Listed here are 13 crystals of two elements with their shear modulus, transverse speed of sound and mean nearest-neighbour distance. These are calculated values, obtained with MEAM in LAMMPS, not measurements.

\begin{tabular}{lrrrr}
\hline
crystal & structure & shear modulus (GPa) & transverse speed of sound (km/s) & mean nearest-neighbour distance (Å) \\
\hline
MnCo & CsCl type & 32 & 1.98 & 2.455 \\
ZrAg & R-3m & 34 & 2.04 & 3.055 \\
CuPd3 & Cu3Au type & 50 & 2.09 & 2.692 \\
FePd & WC type & 45 & 2.12 & 2.669 \\
MnCo3 & Cmmm & 52 & 2.47 & 2.431 \\
NiPd & WC type & 67 & 2.53 & 2.651 \\
CoCu & Fd-3m & 68 & 2.78 & 2.542 \\
Ni3Pd & Pmmm & 75 & 2.78 & 2.513 \\
Ni5Pd & C2/m & 80 & 2.91 & 2.501 \\
TiNi3 & Cu3Au type & 75 & 3.07 & 2.569 \\
MnFe2 & Fmmm & 74 & 3.09 & 2.480 \\
Co7Ni2 & P-31m & 88 & 3.15 & 2.495 \\
CoNi7 & Fm-3m & 94 & 3.25 & 2.493 \\
\hline
\end{tabular}

The highest shear modulus in the table belongs to CoNi7 (94 GPa). The lowest shear modulus belongs to MnCo (32 GPa). As a rule, crystals with a higher transverse speed of sound also have a higher shear modulus, though the tendency is not strict. MnFe2 and Ni5Pd show an exception. The transverse speed of sound is higher for MnFe2 (3.09 km/s, against 2.91 km/s for Ni5Pd), yet the shear modulus of MnFe2 is lower: 74 GPa against 80 GPa. The 6 crystals that contain nickel have a mean shear modulus of 80 GPa. For the others the mean is 51 GPa.